Table of calculated volume per atom and band gap: crystals of space group P-3m1

The table reports volume per atom and band gap for 10 crystals of space group P-3m1. These values were not measured but calculated, with MS2 in VASP. The mean atomic mass is not a result of the calculations but follows directly from the chemical formula.

| crystal | volume per atom (Å³) | band gap (eV) | mean atomic mass (u) |
|---|---|---|---|
| Mg2CdN2 | 12.6 | 0.54 | 37.81 |
| Sc2InN3 | 11.8 | 1.35 | 41.13 |
| Y2O3 | 13.5 | 4.49 | 45.16 |
| Zr2SN2 | 14.5 | 0.83 | 48.50 |
| SiGe | 21.4 | 0.64 | 50.36 |
| La2O3 | 16.2 | 4.01 | 65.16 |
| SiSn | 26.8 | 0.00 | 73.40 |
| CuPd5Sn6 | 19.3 | 0.00 | 108.99 |
| Cd3Pd2 | 19.4 | 0.00 | 110.01 |
| Cs2PtGe2 | 45.0 | 0.35 | 121.23 |

A broad positive relation between mean atomic mass and volume per atom is seen: the crystals with a higher mean atomic mass mostly show a larger volume per atom. Counter to the trend, CuPd5Sn6 shows a volume per atom of 19.3 Å³, which is smaller than the 21.4 Å³ found for SiGe, even though CuPd5Sn6 has the higher mean atomic mass (108.99 u against 50.36 u). A mean volume per atom of 13.0 Å³ is obtained for the 3 crystals that contain nitrogen, and one of 23.1 Å³ for the rest. Values of the volume per atom range from 11.8 Å³ for Sc2InN3 to 45.0 Å³ for Cs2PtGe2.